## Results for crystals of space group Pmm2: mean nearest-neighbour distance and density

For 18 crystals of space group Pmm2, mean nearest-neighbour distance and density were calculated with SevenNet-0 in SevenNet 0.13.0. The table sums up what came out. Unlike the other columns, mean atomic mass follows from the chemical formula alone.

\begin{tabular}{lrrr}
\hline
crystal & mean atomic mass (u) & mean nearest-neighbour distance (Å) & density (g/cm³) \\
\hline
Mg2ScNbO6 & 28 & 1.934 & 3.3 \\
HfTiGe2O6 & 47 & 1.964 & 5.8 \\
TaSn2BiO6 & 72 & 2.062 & 7.1 \\
Sr2TiSnO6 & 44 & 2.108 & 5.5 \\
Cr2WMoN4 & 55 & 2.112 & 9.6 \\
YAlIn2N4 & 50 & 2.239 & 6.6 \\
BaTiTe2H2 & 74 & 2.286 & 5.9 \\
CoNiSiGe & 55 & 2.372 & 7.4 \\
TaW2MoP4 & 96 & 2.470 & 10.7 \\
VMnNi6 & 57 & 2.489 & 8.6 \\
Fe2CoNi & 57 & 2.511 & 8.4 \\
Ga4BiAs3 & 89 & 2.527 & 5.7 \\
Ni3Cu2AgBi2 & 104 & 2.582 & 10.3 \\
Fe2CoNiPt3Rh & 115 & 2.597 & 14.3 \\
Sc2GeTe2Se2 & 82 & 2.752 & 5.1 \\
PtIrWMo & 167 & 2.757 & 18.0 \\
In2NiCuAg4 & 98 & 2.818 & 9.5 \\
CuAg2Sn & 99 & 2.870 & 9.3 \\
\hline
\end{tabular}

In most cases a higher density goes along with a higher mean atomic mass. The trend breaks for Cr2WMoN4 and Ga4BiAs3. With 9.6 g/cm³ against 5.7 g/cm³, the density of Cr2WMoN4 is higher, while its mean atomic mass of 55 u is lower than the 89 u of Ga4BiAs3. For Ga4BiAs3, the larger volume per atom (25.804 Å³, versus 9.486 Å³ for Cr2WMoN4) is what makes it less dense, even though its atoms are heavier on average. Likewise, CoNiSiGe has a higher density than Sc2GeTe2Se2 (7.4 g/cm³ against 5.1 g/cm³), but a mean atomic mass that is lower (55 u against 82 u). Why is Sc2GeTe2Se2 less dense than CoNiSiGe despite its heavier atoms? Each atom occupies more space, 26.843 Å³ compared with 12.256 Å³, and that outweighs the extra mass. For density, the mean is 12.8 g/cm³ across the 3 crystals that contain molybdenum and 7.5 g/cm³ across the others. The density is highest for PtIrWMo, at 18.0 g/cm³, and lowest for Mg2ScNbO6, at 3.3 g/cm³.